The table lists the ionisation energy, electron affinity and band gap of 9 films with (11-20) faces. All values were calculated with HSE06 in VASP. All structures had first been relaxed with r2SCAN.

| crystal | crystal structure | film | ionisation energy (eV) | electron affinity (eV) | band gap (eV) |
|---|---|---|---|---|---|
| Ge(11-20) | P6_3/mmc | 10.0 Å, H-capped | 4.803 | 3.1 | 1.731 |
| Ga2BAs3(11-20) | P3m1 | 7.7 Å | 5.402 | 4.0 | 1.431 |
| MnZnS2(11-20) | P3m1 | 3.8 Å | 6.323 | 3.2 | 3.121 |
| GaInP2(11-20) | P3m1 | 10.0 Å | 5.700 | 3.6 | 2.110 |
| Al2PN(11-20) | P3m1 | 5.2 Å | 5.888 | 3.6 | 2.323 |
| In2AsP(11-20) | R3m | 10.6 Å | 5.409 | 3.9 | 1.527 |
| AlGa2Sb2As(11-20) | P3m1 | 6.4 Å | 5.289 | 4.5 | 0.747 |
| Al5As3P2(11-20) | R3m | 7.9 Å | 5.965 | 4.0 | 1.938 |
| InSb(11-20) | wurtzite | 4.6 Å | 5.417 | 3.4 | 1.997 |

In most cases, a higher ionisation energy goes with a larger band gap. Ga2BAs3(11-20) and Ge(11-20) go against this tendency. The ionisation energy of Ga2BAs3(11-20) is higher, 5.402 eV against 4.803 eV. Yet its band gap is smaller, 1.431 eV against 1.731 eV. The tendency also fails for Al5As3P2(11-20) and GaInP2(11-20). Of the two, Al5As3P2(11-20) has the higher ionisation energy, 5.965 eV against 5.700 eV. Even so, its band gap of 1.938 eV is smaller than the value of 2.110 eV for GaInP2(11-20). The ionisation energy ranges from 4.803 eV for Ge(11-20) to 6.323 eV for MnZnS2(11-20).